Volume per atom and density of crystals that contain sodium

Calculations with PET-OMAD-S in UPET were carried out for 10 crystals that contain sodium. The table lists the resulting volume per atom and density. The mean atomic mass listed was obtained from the formula of each crystal.

| crystal | volume per atom (Å³) | density (g/cm³) | mean atomic mass (u) |
|---|---|---|---|
| BaNaCa5LiN2 (Amm2) | 30.18 | 2.18 | 39.6 |
| RbNaH2 (P4/mmm) | 20.85 | 2.20 | 27.6 |
| Na3ScCl6 (P2_1/c) | 23.32 | 2.33 | 32.7 |
| Na2HI (P4/mmm) | 26.97 | 2.68 | 43.5 |
| KNaSiAs2 (Ima2) | 26.69 | 2.99 | 48.0 |
| Cs2NaScCl6 (Fm-3m) | 28.28 | 3.21 | 54.6 |
| Na3I2Br (P-3m1) | 30.56 | 3.65 | 67.1 |
| KNaNb2O6 (P4/mmm) | 12.49 | 4.57 | 34.4 |
| NaLiTaNbO6 (C2) | 12.94 | 5.13 | 40.0 |
| K3NaIn4Te8 (P422) | 32.45 | 5.18 | 101.3 |

In most cases, the crystals with the higher mean atomic mass also showed the larger volume per atom. KNaSiAs2 and BaNaCa5LiN2 went against this trend. KNaSiAs2 had the higher mean atomic mass of the two (48.0 u against 39.6 u), yet its volume per atom was smaller: 26.69 Å³ against 30.18 Å³. Another departure from the tendency was recorded for KNaNb2O6 against RbNaH2. Although KNaNb2O6 had the higher mean atomic mass of the two (34.4 u versus 27.6 u), its volume per atom was smaller than that of RbNaH2 (12.49 Å³ versus 20.85 Å³). The volume per atom was largest for K3NaIn4Te8 (32.45 Å³) and smallest for KNaNb2O6 (12.49 Å³).

No conclusion was drawn on whether all listed crystals could be made, since calculations of this kind did not address that, and some were hypothetical.